# Results for films that contain gallium: band gap and ionisation energy

The following table holds results for 19 films that contain gallium, namely their band gap and ionisation energy. These were computed with PBEsol in the unnamed code.

| crystal | crystal structure | film | band gap (eV) | ionisation energy (eV) |
|---|---|---|---|---|
| Al2GaInN4(100) | I-4 | 6.8 Å | 0.173 | 4.8 |
| AlGa2BAs4(11-20) | P3m1 | 5.8 Å | 0.193 | 5.1 |
| Ga5AsP4(010) | Cm | 5.8 Å | 0.263 | 5.3 |
| AlGaAsP(010) | Cm | 5.9 Å | 0.286 | 5.4 |
| Al2GaInP4(11-20) | R3m | 5.9 Å | 0.506 | 5.6 |
| GaAlSb2(110) | I-42d | 8.7 Å | 0.590 | 4.7 |
| Al2GaAs3(11-20) | P3m1 | 8.0 Å | 1.005 | 5.3 |
| AlGa4Sb5(11-20) | R3m | 4.3 Å | 1.019 | 4.9 |
| Sc2GaN3(100) | Cmc2_1 | 16.1 Å | 1.055 | 3.0 |
| GaAlP2(11-20) | R3m | 11.6 Å | 1.074 | 5.5 |
| GaInS3(11-20) | R3c | 6.4 Å | 1.314 | 6.3 |
| Ga3AlN4(010) | Cm | 4.7 Å | 1.471 | 5.6 |
| Zn2GaNO2(100) | Cmc2_1 | 9.6 Å | 1.474 | 5.7 |
| AgGaS2(110) | I-42d | 10.0 Å | 1.657 | 6.0 |
| GaBiO3(001) | Pcca | 14.9 Å | 1.893 | 4.9 |
| Al5GaN6(10-10) | – | 9 Å, Al at the surface | 2.822 | 5.9 |
| Sr2TaGaO6(100) | I4/m | 8.3 Å | 3.071 | 5.9 |
| Al3GaO6(11-20) | R-3 | 9.8 Å | 3.456 | 7.6 |
| NbGaO4(100) | I-4m2 | 3.8 Å | 3.932 | 7.9 |

As a general tendency, the ionisation energy and the band gap rise together: crystals whose ionisation energy is higher usually have a larger band gap. One exception is Al2GaInP4(11-20) compared with GaBiO3(001): its ionisation energy is higher, 5.6 eV against 4.9 eV, but its band gap of 0.506 eV is smaller than the 1.893 eV of GaBiO3(001). Ga5AsP4(010) and Sc2GaN3(100) also depart from the tendency: the ionisation energy is higher for Ga5AsP4(010) (5.3 eV) than for Sc2GaN3(100) (3.0 eV), whereas the band gap is smaller for Ga5AsP4(010) (0.263 eV) than for Sc2GaN3(100) (1.055 eV). Taken together, the 5 crystals in the table that contain oxygen have a mean ionisation energy of 6.4 eV. For the other crystals, the mean is 5.2 eV.